Defect formation energy, maximum shift of a host atom and outward shift of the neighbours, calculated with PBE in VASP 6.6.1, for 12 point defects in crystals that contain gallium. Values are below.

| crystal | crystal structure | defect | defect formation energy (eV) | max. shift of a host atom (Å) | mean outward shift of neighbours (Å) |
|---|---|---|---|---|---|
| Al2GaN3 | P3m1 | Al vacancy (site 1 of 4), cell of 47 atoms | 8.7 | 0.2 | 0.23 |
| GaAlN2 | P3m1 | N vacancy (next to 1 Al and 3 Ga), cell of 35 atoms | 4.0 | 0.1 | -0.06 |
| Al3GaSb2P2 | P-4m2 | P-on-Al antisite (next to 2 P and 2 Sb), cell of 32 atoms | 2.1 | 0.1 | 0.04 |
| Ga2In2As3P | Pmm2 | In-on-P antisite, cell of 32 atoms | 2.0 | 0.3 | 0.20 |
| Ga4P3N | P-43m | Ga-on-P antisite, cell of 32 atoms | 1.9 | 0.2 | 0.07 |
| GaP | zinc blende | Ga-on-P antisite, cell of 32 atoms | 1.8 | 0.1 | 0.07 |
| YGa5Co | P4/mmm | Co vacancy, cell of 27 atoms | 1.7 | 0.1 | -0.05 |
| GaInAs2 | P3m1 | As-on-Ga antisite, cell of 36 atoms | 1.5 | 0.1 | 0.10 |
| GaIn3Sb2As2 | R3m | As-on-In antisite (next to 3 As and 1 Sb), cell of 32 atoms | 1.4 | 0.1 | -0.04 |
| Al2GaP3 | Cm | Ga-on-Al antisite (site 3 of 4), cell of 24 atoms | 0.4 | 0.0 | 0.01 |
| Ga3Sb2As | P3m1 | Sb-on-As antisite, cell of 24 atoms | 0.2 | 0.2 | 0.12 |
| ScGa3O6 | R3 | Sc-on-Ga antisite (site 3 of 3), cell of 40 atoms | -4.1 | 0.1 | 0.07 |

Where the outward shift of the neighbours is larger, the maximum shift of a host atom is mostly larger as well. Not all pairs follow. For the Ga-on-Al antisite in Al2GaP3, outward shift of the neighbours is 0.01 Å and maximum shift of a host atom is 0.0 Å. For the N vacancy in GaAlN2, outward shift of the neighbours is -0.06 Å and maximum shift of a host atom is 0.1 Å. So the larger outward shift of the neighbours comes with the smaller maximum shift of a host atom here. For outward shift of the neighbours, the Al vacancy in Al2GaN3 is at the top with 0.23 Å and the N vacancy in GaAlN2 at the bottom with -0.06 Å.